The table below lists distance to the site's neighbours and change in volume per atom for 9 point defects in crystals that contain silicon. These are calculated values, obtained with r2SCAN using the unnamed code.

| crystal | crystal structure | defect | mean distance to neighbours (Å) | change in volume (%) |
|---|---|---|---|---|
| TiSi2 | Fddd | 25% Mg | 2.7886 | 3.8 |
| Ti3NiSi4 | Pm | 25% Ge | 2.6222 | 1.9 |
| Si4Ge3C | P-43m | Bi-doped, cell of 64 atoms | 2.5923 | 1.2 |
| Ti2Si3Ge | P2 | 25% Nb | 2.7238 | 1.0 |
| TiTa2Si2 | P4/mbm | Al-doped, cell of 30 atoms | 2.6331 | 0.6 |
| Si3Ge6SnPb2 | P31m | Sb-doped, cell of 36 atoms | 2.6329 | 0.1 |
| Co2PdSi6 | P-3m1 | Cu-doped, cell of 36 atoms | 2.3851 | -1.3 |
| SiSn6O8 | F-43m | 16.7% Ge | 1.8688 | -2.2 |
| SiGe6C | P3m1 | B-doped, cell of 32 atoms | 2.1044 | -3.6 |

In most cases, a crystal whose change in volume per atom is larger also has a distance to the site's neighbours that is larger. Ti3NiSi4 with 25% Ge and Ti2Si3Ge with 25% Nb are a case where the trend breaks. Although Ti3NiSi4 with 25% Ge has the larger change in volume per atom, at 1.9 % versus 1.0 %, its distance to the site's neighbours is smaller, at 2.6222 Å versus 2.7238 Å. Averaged over the 4 entries that contain titanium, the change in volume per atom is 1.8 %, compared with -1.2 % for the remaining ones. Of all the entries, TiSi2 with 25% Mg comes out with the largest change in volume per atom (3.8 %) and B-doped SiGe6C with the smallest (-3.6 %).